Crystals of space group P3m1 and their calculated lattice parameter a and net spin moment per atom

The table lists the lattice parameter a and net spin moment per atom of 9 crystals of space group P3m1. All values were calculated with PBE+D3(BJ) in VASP.

| crystal | a (Å) | net moment per atom (μB) |
|---|---|---|
| NbReMo2S8 | 3.199 | 0.04 |
| VMoSe3S | 3.246 | 0.15 |
| NbRe3Se4S4 | 3.281 | 0.03 |
| V4Te3Se2S3 | 3.298 | 0.27 |
| Ti3VSe3S5 | 3.319 | 0.07 |
| VMoTeSe3 | 3.342 | 0.14 |
| NbMoTeSe3 | 3.393 | 0.04 |
| TaMoTeSe3 | 3.401 | 0.04 |
| ZrV2Se5S | 3.470 | 0.22 |

In this table, the lattice parameter a and the net spin moment per atom show no clear relation. The 5 crystals that contain vanadium have a mean net spin moment per atom of 0.17 μB. The remaining crystals have a mean of 0.04 μB. No crystal in the table has a net spin moment per atom above that of V4Te3Se2S3, which is 0.27 μB. None has a net spin moment per atom below that of NbRe3Se4S4, which is 0.03 μB.